Calculated Fermi velocity and density of states near the Fermi level of crystals of space group R-3m that contain platinum

The table lists the Fermi velocity and density of states near the Fermi level of 6 crystals of space group R-3m that contain platinum, calculated with LDA in FLEUR. All structures were first relaxed with r2SCAN. Mean atomic mass: taken from the formula, not from the calculations.

```
crystal  mean Fermi velocity (×10⁵ m/s)  DOS within 0.2 eV of the Fermi level (states/eV per atom)  mean atomic mass (u)
Pt                                  3.5                                                       1.85                195.08
PtIr                                4.8                                                       1.34                193.65
AgPt                                8.2                                                       0.42                151.48
PdPt                                3.4                                                       1.91                150.75
PtRh                                4.2                                                       1.70                149.00
CuPt                                7.3                                                       0.43                129.31
```

Density of states near the Fermi level and Fermi velocity put the crystals in opposite orders throughout. AgPt has the highest Fermi velocity in the table, 8.2 ×10⁵ m/s, and PdPt the lowest, 3.4 ×10⁵ m/s.